Table of band gap and mean nearest-neighbour distance for crystals that contain zinc

Here we give the band gap and mean nearest-neighbour distance of 8 crystals that contain zinc. The values come from PBE calculations in Quantum ESPRESSO.

| crystal | band gap (eV) | mean nearest-neighbour distance (Å) |
|---|---|---|
| MnZn3 (Cu3Au type) | 0.00 | 2.691 |
| ZnCdSe2 (Cm) | 0.72 | 2.536 |
| Zn3CdF8 (Pm-3m) | 3.01 | 2.231 |
| MgZn3O4 (I-42m) | 1.31 | 1.991 |
| ZrTiZn2O6 (C2/m) | 2.29 | 1.960 |
| ZnS (rock salt) | 0.00 | 2.550 |
| Zn3Te2Se (I-4m2) | 0.93 | 2.593 |
| Ti2Zn (I4/mmm) | 0.00 | 2.823 |

Crystals with a larger mean nearest-neighbour distance mostly have a smaller band gap. There are exceptions. MgZn3O4 and Zn3CdF8 are a counterexample. With 2.231 Å against 1.991 Å, Zn3CdF8 has the larger mean nearest-neighbour distance. But its band gap is larger: 3.01 eV, against 1.31 eV for MgZn3O4. The mean nearest-neighbour distance ranges from 1.960 Å for ZrTiZn2O6 to 2.823 Å for Ti2Zn.